This table covers 11 crystals of space group Pm. The band gap, effective hole mass and effective electron mass shown for each were computed with PBEsol, and the runs were done in Quantum ESPRESSO.

```
crystal        band gap (eV)  hole mass (mₑ)  electron mass (mₑ)
Al4GaIn5As6P4            0.6            0.14                0.06
ZnCd3Se4                 0.6            0.19                0.06
Ga6SbAsP4                0.4            0.15                0.08
MgZn2CdTe4               1.0            0.23                0.09
AlGa2In3P6               1.1            0.21                0.10
Al6GaInN8                2.4            0.88                0.27
Al4Ga2As3P3              1.2            0.23                0.33
CdSiH2O4                 2.3            1.25                0.34
YSc6Ga3N10               0.8            0.49                0.41
Si4GeSnN8                2.8            1.19                0.44
TaSbO5                   1.3            2.04                0.47
```

There is a tendency for the effective electron mass and the effective hole mass to rise together, so a larger effective electron mass usually comes with a larger effective hole mass. The trend does not hold for Ga6SbAsP4 and ZnCd3Se4. With 0.08 mₑ against 0.06 mₑ, Ga6SbAsP4 has the larger effective electron mass, and still its effective hole mass, at 0.15 mₑ, is smaller than that of ZnCd3Se4, at 0.19 mₑ. The 3 crystals that contain nitrogen have a mean effective electron mass of 0.37 mₑ, and the others one of 0.19 mₑ.